The calculations covered 9 crystals of space group C2/m that contain nitrogen. They were done in the unnamed code with PBEsol. The table records the band gap, electronic permittivity, static permittivity and Young's modulus for each.

| crystal | band gap (eV) | electronic relative permittivity | static relative permittivity | Young's modulus (GPa) |
|---|---|---|---|---|
| ZrSi4GeN8 | 1.333 | 6.83 | 30 | 418.6 |
| Sc4AlGaN6 | 0.627 | 9.45 | 71 | 351.6 |
| Sc3Ga2InN6 | 1.581 | 9.07 | 55 | 274.1 |
| Sc2GaIn2N5 | 1.444 | 9.62 | 61 | 293.3 |
| ScAl3Ga2N6 | 2.872 | 6.97 | 33 | 407.4 |
| Sc2Ga2InN5 | 1.897 | 9.19 | 73 | 288.8 |
| Sc2Al3GaN6 | 1.649 | 7.53 | 33 | 397.0 |
| Sc2AlIn2N5 | 1.512 | 8.73 | 46 | 311.4 |
| SiGe4SnN8 | 1.448 | 6.92 | 16 | 389.3 |

A higher electronic permittivity generally went with a lower Young's modulus. This was a tendency, not a strict rule. Compare Sc4AlGaN6 with Sc3Ga2InN6. The electronic permittivity of Sc4AlGaN6 was 9.45, that of Sc3Ga2InN6 was 9.07. The Young's modulus came to 351.6 GPa and 274.1 GPa. So the Young's modulus of Sc4AlGaN6 was higher, against the tendency.

These calculations did not show whether every crystal here can be made. Some exist only on paper.